Debye temperature, formation energy and longitudinal speed of sound of crystals that contain tantalum

This table gathers calculated values of Debye temperature, formation energy and longitudinal speed of sound for 8 crystals that contain tantalum. The calculations used PET-OMat-S and were run in UPET.

| crystal | structure | elastic Debye temperature (K) | formation energy (eV/atom) | longitudinal speed of sound (km/s) |
|---|---|---|---|---|
| TiTaC2 | P4/mmm | 653.8 | -0.82 | 7.4 |
| HfTa2NbN4 | Pmm2 | 593.4 | -1.28 | 6.8 |
| Zr2HfTaNb2N6 | P3m1 | 484.9 | -1.38 | 6.4 |
| TaCo2Ru | P4/mmm | 430.0 | -0.21 | 5.6 |
| Ta2WMoP4 | Pm | 392.0 | -0.62 | 5.4 |
| ZrTa3Si3Ge | Pm | 359.7 | -0.45 | 5.2 |
| Ta8NiPt3 | P422 | 302.0 | -0.38 | 4.5 |
| TaAl2Ni | I4/mmm | 251.1 | -0.10 | 4.6 |

The formation energy and the Debye temperature broadly move in opposite directions: where the formation energy is higher, the Debye temperature is mostly lower. The trend does not hold for TiTaC2 and Zr2HfTaNb2N6. Although TiTaC2 has the higher formation energy (-0.82 eV/atom versus -1.38 eV/atom), its Debye temperature of 653.8 K is higher than the 484.9 K of Zr2HfTaNb2N6.

Another counterexample comes from TaCo2Ru and ZrTa3Si3Ge. Although TaCo2Ru shows the higher formation energy of the two, at -0.21 eV/atom against -0.45 eV/atom, its Debye temperature is higher, with 430.0 K for TaCo2Ru and 359.7 K for ZrTa3Si3Ge. At the two ends of the formation energy range sit TaAl2Ni, with -0.10 eV/atom, and Zr2HfTaNb2N6, with -1.38 eV/atom.

Some of the crystals considered here exist only on paper, and calculations like these cannot show whether all of them can be made.